Calculated values of maximum zone-centre phonon frequency without LO shift, density of states near the Fermi level and minimum optical phonon frequency for 10 crystals that contain indium are collected in the table. The calculations used PBEsol in VASP 6.6.1.

```
crystal,structure,"max. phonon at Γ, no LO shift (cm⁻¹)",DOS within 0.2 eV of the Fermi level (states/eV per atom),min. optical phonon at Γ (cm⁻¹)
InMo3,P4/mmm,270.12,0.658,122
GaIn2,CdI2 type,118.14,0.385,22
Ti2InC,P6_3/mmc,649.77,0.308,68
TiInAg2,Heusler,180.94,0.590,112
HfIn3N4,Pm-3m,470.60,0.258,101
In2BSbAs2,I-4m2,447.37,0.223,32
InAuO2,R-3m,624.93,0.174,96
InNi2AuBi,P3m1,196.36,0.381,78
GaInSbP,P4mm,287.07,0.343,20
In4NiCu,P4/mmm,195.00,0.352,72
```

The density of states near the Fermi level and the maximum zone-centre phonon frequency without LO shift tend to move in opposite directions: a crystal whose density of states near the Fermi level is higher usually has a lower maximum zone-centre phonon frequency without LO shift. Compare InMo3 with GaIn2: InMo3 has the higher density of states near the Fermi level, 0.658 states/eV per atom against 0.385 states/eV per atom, and still its maximum zone-centre phonon frequency without LO shift (270.12 cm⁻¹) is higher than that of GaIn2 (118.14 cm⁻¹). Looking at the density of states near the Fermi level alone, the range runs from 0.174 states/eV per atom for InAuO2 to 0.658 states/eV per atom for InMo3.